Calculated mean nearest-neighbour distance and density of crystals that contain gold

For 16 crystals that contain gold, the mean nearest-neighbour distance and density given below were calculated with PBE in Quantum ESPRESSO. The mean atomic mass is independent of the calculations, being determined by the formula.

```
crystal      structure  mean atomic mass (u)  mean nearest-neighbour distance (Å)  density (g/cm³)
AuPt7            Fm-3m                   195                                2.818           20.503
HfAu2           I4/mmm                   191                                2.918           16.952
AuRhPb4           I422                   188                                3.007           12.645
CdAu3       Cu3Au type                   176                                2.970           15.763
TiAu4             I4/m                   167                                2.830           16.032
AuI           wurtzite                   162                                2.809            7.759
Au2Ge      cubic Laves                   156                                2.932           12.859
In4AuIr           R-3m                   141                                2.776           10.066
InAuPd2          P-3m1                   131                                2.774           12.332
Nb6AuIr          P-4m2                   118                                2.650           11.174
BeAu4Se6          R-3m                   116                                2.525            7.141
CoAuSe4         P2_1/c                    95                                2.451            8.053
InAuS2            C2/m                    94                                2.601            7.454
Zr2AuBiO6       P4/mmm                    68                                2.223            8.090
KLi2AuO2          Ama2                    47                                2.049            4.886
V2MnAuO7            C2                    42                                1.781            5.264
```

Ordered by mean atomic mass, the crystals fall roughly into the same order of mean nearest-neighbour distance. AuPt7 is an exception: its mean atomic mass is higher than that of CdAu3 (195 u against 176 u), yet its mean nearest-neighbour distance is smaller (2.818 Å against 2.970 Å).

Another counterexample concerns TiAu4 and Au2Ge. Although TiAu4 has the higher mean atomic mass of the two (167 u versus 156 u), its mean nearest-neighbour distance is smaller (2.830 Å versus 2.932 Å). Among these crystals, the mean nearest-neighbour distance is largest for AuRhPb4 (3.007 Å) and smallest for V2MnAuO7 (1.781 Å).